# Calculated minimum direct gaps for crystals of space group Cm

Below you'll find 8 crystals of space group Cm with their minimum direct gaps. These are calculated values. The method was HSE03, run in VASP 6.6.1. The geometries come from an earlier relaxation with PBE+D3(BJ). That is not the method behind the values here. The mean atomic mass is not a result of the calculations. It follows from the formula.

| crystal | minimum direct gap (eV) | mean atomic mass (u) |
|---|---|---|
| W3MoSe2S6 | 1.867 | 83 |
| AlCuI3Br | 1.759 | 92 |
| WMoSe2S2 | 1.736 | 84 |
| MgSn5O6 | 1.722 | 59 |
| GaInSe2 | 1.085 | 86 |
| InSb3Te3Se3 | 0.751 | 110 |
| Bi3SbTe6 | 0.347 | 151 |
| BiSb3Te3Se3 | 0.261 | 119 |

The largest minimum direct gap belongs to W3MoSe2S6, with 1.867 eV. The smallest belongs to BiSb3Te3Se3, with 0.261 eV. Minimum direct gap and mean atomic mass mostly move in opposite directions. Where the minimum direct gap is larger, the mean atomic mass is usually lower. Compare AlCuI3Br with MgSn5O6. AlCuI3Br has the larger minimum direct gap of the two, 1.759 eV against 1.722 eV. Its mean atomic mass is still higher, 92 u against 59 u. For the 3 crystals that contain tellurium, I get a mean minimum direct gap of 0.453 eV. The remaining ones give 1.634 eV.